We calculated the maximum zone-centre phonon frequency without LO shift, formation energy and mean nearest-neighbour distance of 12 crystals that contain magnesium with AM05, using VASP. The results are summarized in the table.

```
crystal        structure  max. phonon at Γ, no LO shift (cm⁻¹)  formation energy (eV/atom)  mean nearest-neighbour distance (Å)
MgInSb      half-Heusler                                 146.1                        0.10                               3.0402
SrMgTe2           P4/mmm                                 164.2                       -1.12                               3.1729
MgAgSb      half-Heusler                                 180.2                       -0.23                               2.8035
MgAuSb      half-Heusler                                 198.2                       -0.43                               2.7926
MgCuSb      half-Heusler                                 218.2                       -0.27                               2.6709
MgS            rock salt                                 240.8                       -1.38                               2.5929
MgPtSb      half-Heusler                                 242.2                       -0.68                               2.7153
MgCu           CsCl type                                 244.3                       -0.05                               2.7017
MgS          zinc blende                                 328.3                       -1.33                               2.4539
Mg2AlCuSe4         I-42m                                 341.2                       -0.87                               2.4532
LiMgSb      half-Heusler                                 397.9                       -0.35                               2.7366
MgS            NiAs type                                 410.6                       -1.36                               2.5987
```

Of all entries, MgInSb shows the lowest maximum zone-centre phonon frequency without LO shift, 146.1 cm⁻¹, while MgS (NiAs type) shows the highest, 410.6 cm⁻¹. On the whole, the maximum zone-centre phonon frequency without LO shift and the mean nearest-neighbour distance move in opposite directions: a higher maximum zone-centre phonon frequency without LO shift mostly goes with a smaller mean nearest-neighbour distance. For LiMgSb and MgS (rock salt), the relation is reversed. The maximum zone-centre phonon frequency without LO shift of LiMgSb is higher (397.9 cm⁻¹ against 240.8 cm⁻¹), but its mean nearest-neighbour distance is larger (2.7366 Å against 2.5929 Å).